Effective electron mass, effective hole mass and minimum direct gap across crystals that contain oxygen

For 18 crystals that contain oxygen I calculated the effective electron mass, effective hole mass and minimum direct gap with WC, using GPAW, and collected the results in the table below. The crystal structures were relaxed beforehand with PBEsol, not with the method used for these values. Keep in mind that the mean atomic mass comes from the formula, not from the calculations.

```
crystal        structure  mean atomic mass (u)  electron mass (mₑ)  hole mass (mₑ)  minimum direct gap (eV)
MgCd3Sn4O8          P3m1                  60.3               0.712             0.9                    0.954
Si2SnPbO8           Imm2                  42.5               0.208             1.5                    1.036
Ba2SrSO6           Fm-3m                  49.0               0.502             2.0                    3.655
ZnGa4CdO8          F-43m                  41.8               0.211             2.0                    2.003
SiGeO4              P6_3                  27.5               0.559             2.1                    4.490
SiGeSn2O6             R3                  43.4               0.891             0.5                    3.046
VPb2BiO6            Amm2                  77.0               0.728             0.8                    1.226
Y2ScAlO6             R-3                  34.6               0.851             1.0                    4.383
Li4Ti2SiSnO10      P-4m2                  23.9               2.218             1.6                    3.371
AlGaIn2O6          P-6m2                  42.2               0.233             1.8                    2.132
BiFeO3               R3c                  62.6               3.404             2.7                    0.796
WSnO5             Pmc2_1                  54.6               1.198             4.4                    1.525
Mg2SiGeO6             Cc                  24.5               0.409             2.3                    3.403
CsInO2          P6_3/mmc                  69.9               0.285             0.8                    2.119
LaTa3Pb3O12          R3m                  78.7               0.688             0.9                    2.914
MgTa2O6         P4_2/mnm                  53.6               1.660             2.0                    2.937
ScAlO3          P6_3/mmc                  24.0               0.744             0.8                    3.248
TiSnPb2O6           P4mm                  67.7               0.775             0.7                    2.058
```

Effective electron mass and mean atomic mass don't seem to be connected in any obvious way here. If you sort by effective electron mass, BiFeO3 comes out on top with 3.404 mₑ and Si2SnPbO8 at the bottom with 0.208 mₑ.